Crystals with the Heusler structure that contain lead: calculated Fermi velocity and density of states near the Fermi level

The table lists the Fermi velocity and density of states near the Fermi level of 6 crystals with the Heusler structure that contain lead, as calculated with PBE in FLEUR. The mean atomic mass is included for reference and follows from the formula rather than from the calculations.

```
crystal,mean atomic mass (u),mean Fermi velocity (×10⁵ m/s),DOS within 0.2 eV of the Fermi level (states/eV per atom)
CoAg2Pb,120.47,1.8,1.6
VNi2Pb,93.88,1.7,1.5
VPd2Pb,117.75,2.8,1.1
Cr2CoPb,92.53,2.1,1.0
ScAuPb2,164.08,4.6,0.9
LiAg2Pb,107.47,9.7,0.3
```

The Fermi velocity ranges from 1.7 ×10⁵ m/s for VNi2Pb to 9.7 ×10⁵ m/s for LiAg2Pb. A tendency is seen for the Fermi velocity to fall as the density of states near the Fermi level rises: a higher density of states near the Fermi level mostly goes with a lower Fermi velocity. Against the trend, a higher density of states near the Fermi level is found for CoAg2Pb than for VNi2Pb (1.6 states/eV per atom and 1.5 states/eV per atom), whereas the Fermi velocity of CoAg2Pb is higher: 1.8 ×10⁵ m/s, compared with 1.7 ×10⁵ m/s.